For 11 crystals that contain selenium, the density and formation energy are given in the following table. The values were obtained from calculations with r2SCAN in VASP 6.6.1.

| crystal | structure | density (g/cm³) | formation energy (eV/atom) |
|---|---|---|---|
| Mg2Cd4Se3S3 | P-3m1 | 5.54 | −0.9703 |
| K6ZnSe4 | P6_3mc | 2.88 | −1.2811 |
| Mg2Cu4Se3S3 | P3m1 | 4.31 | −0.5807 |
| Al3GaSe6 | Cm | 4.66 | −0.8592 |
| Zr3HfSe2S6 | C2 | 4.51 | −1.6275 |
| Mg3Cd2Se2S3 | R3m | 3.65 | −1.2481 |
| GeSn3Se4 | I4/mmm | 5.94 | −0.3171 |
| Cs2SeBr6 | Fm-3m | 4.26 | −1.2210 |
| Mg4TeSe3 | P-43m | 3.43 | −1.3491 |
| Ag4TeSe | Pc | 8.09 | −0.1000 |
| Al4Cu4Se7S | Imm2 | 4.65 | −0.7715 |

It can be seen that density and formation energy mostly rise together: the crystals with a higher density usually have a higher formation energy. The trend does not hold everywhere. Compared with Mg2Cu4Se3S3, Mg2Cd4Se3S3 has a higher density (5.54 g/cm³ against 4.31 g/cm³), but its formation energy is lower (−0.9703 eV/atom against −0.5807 eV/atom). Another exception is seen when Zr3HfSe2S6 is compared with Mg3Cd2Se2S3. Although the density of Zr3HfSe2S6 is higher (4.51 g/cm³ versus 3.65 g/cm³), the formation energy of Zr3HfSe2S6 is lower, with −1.6275 eV/atom against −1.2481 eV/atom. For Ag4TeSe, the density is highest in the table, at 8.09 g/cm³. For K6ZnSe4, it is lowest, at 2.88 g/cm³.